I ran BEEF-vdW calculations in VASP on 9 crystals of space group I4/mmm that contain oxygen, and the table below collects their density, minimum direct gap and lattice parameter a.

```
crystal  density (g/cm³)  minimum direct gap (eV)  a (Å)
Sr2SnO4            5.461                    2.915   4.13
Sr2SiO4            5.084                    4.654   3.76
GaO                4.951                    1.227   3.69
Bi2SeO2            8.996                    1.289   3.95
Sb2SeO2            6.651                    1.153   3.83
AlO                2.718                    3.516   3.55
Ca2SiO4            3.719                    5.256   3.62
InO                5.641                    0.332   3.99
Sr2PbO4            6.204                    1.513   4.32
```

Where the lattice parameter a is larger, the density is usually higher too. Compare Sr2SnO4 with Sb2SeO2: Sr2SnO4 has the larger lattice parameter a (4.13 Å versus 3.83 Å), but a density (5.461 g/cm³) that is lower than that of Sb2SeO2 (6.651 g/cm³). The series AlO 3.55 Å, GaO 3.69 Å, InO 3.99 Å varies a single element down its group. The lattice parameter a rises throughout.